The following mean nearest-neighbour distance and formation energy of 8 crystals that contain lead come from calculations I ran in Quantum ESPRESSO with PBEsol.

| crystal | structure | mean nearest-neighbour distance (Å) | formation energy (eV/atom) |
|---|---|---|---|
| Na4Li8HgPb3 | Pm-3m | 2.9505 | −0.256 |
| ZnHgPbSe3 | P3m1 | 2.6058 | −0.323 |
| SnPb4Te5 | I4/mmm | 3.1855 | −0.355 |
| Pb5SeS4 | R-3m | 2.9599 | −0.559 |
| CaRuPbO4 | I4mm | 2.0681 | −1.602 |
| SrGe2PbO6 | R-3m | 2.0673 | −1.884 |
| Ca2TiPbO6 | I4/m | 2.0574 | −2.435 |
| CaZr2PbO6 | P4/mmm | 2.2187 | −2.862 |

At the top end of formation energy is Na4Li8HgPb3 with −0.256 eV/atom. At the bottom end is CaZr2PbO6 with −2.862 eV/atom. As a rule, a higher formation energy goes with a larger mean nearest-neighbour distance in this table, with some exceptions. Na4Li8HgPb3 goes against this. Its formation energy is higher than that of SnPb4Te5 (−0.256 eV/atom against −0.355 eV/atom), yet its mean nearest-neighbour distance is smaller (2.9505 Å against 3.1855 Å). There is a further exception in my results. For ZnHgPbSe3 I obtain a formation energy of −0.323 eV/atom and a mean nearest-neighbour distance of 2.6058 Å, whereas for Pb5SeS4 the values are −0.559 eV/atom and 2.9599 Å. So ZnHgPbSe3 has the higher formation energy, yet its mean nearest-neighbour distance is smaller than that of Pb5SeS4. Taking only the 4 crystals that contain oxygen, the mean formation energy is −2.196 eV/atom, compared with −0.373 eV/atom for all other entries.